## The Sommerfeld coefficient and maximum lasting d-shell moment of crystals that contain palladium

For 17 crystals that contain palladium, the Sommerfeld coefficient and maximum lasting d-shell moment were calculated with PBEsol+DMFT using w2dynamics 1.1.5 on the bands of Quantum ESPRESSO 7.5, and the results are gathered in the following table. Structural relaxation had been performed earlier with r2SCAN, and the resulting crystal structures were used as they were. The DMFT results are for the paramagnetic state at 600 K.

```
crystal     structure  Sommerfeld coefficient γ (mJ/(K²·mol of atoms))  max. lasting moment of a d shell (μB)
Cu2PdPtO4        P2/m                                              4.5                                   0.56
PdPt2          I4/mmm                                              4.2                                   0.09
TiPd             Pmma                                              3.5                                   0.31
TaPd        CsCl type                                              2.8                                   0.03
SrPd2O6         P-31m                                              2.6                                   0.14
NbPd           P4/nmm                                              2.2                                   0.15
AlPd3      Cu3Au type                                              1.5                                   0.04
TaPd3        P6_3/mmc                                              1.3                                   0.01
InAu4Pd7        P-43m                                              1.1                                   0.04
Pd3Se2            R32                                              1.0                                   0.03
NiPdGe2        P2_1/m                                              0.9                                   0.04
Pd3C             R-3c                                              0.9                                   0.01
Pd3Sn           Fm-3m                                              0.9                                   0.01
In3NiPd          P3m1                                              0.8                                   0.03
AgPd2Sn       Heusler                                              0.8                                   0.01
ZrPdSi          P-62m                                              0.7                                   0.01
PdGe             Pnma                                              0.5                                   0.02
```

The Sommerfeld coefficient and the maximum lasting d-shell moment broadly move together in this set, so that crystals with a larger Sommerfeld coefficient mostly show a larger maximum lasting d-shell moment as well. The comparison between TaPd3 and In3NiPd does not fit this picture. The Sommerfeld coefficient of TaPd3 is 1.3 mJ/(K²·mol of atoms), larger than the 0.8 mJ/(K²·mol of atoms) of In3NiPd, but the maximum lasting d-shell moment of TaPd3 is smaller, at 0.01 μB compared with 0.03 μB. Of all the crystals listed, Cu2PdPtO4 shows the largest Sommerfeld coefficient (4.5 mJ/(K²·mol of atoms)), while the smallest Sommerfeld coefficient belongs to PdGe (0.5 mJ/(K²·mol of atoms)).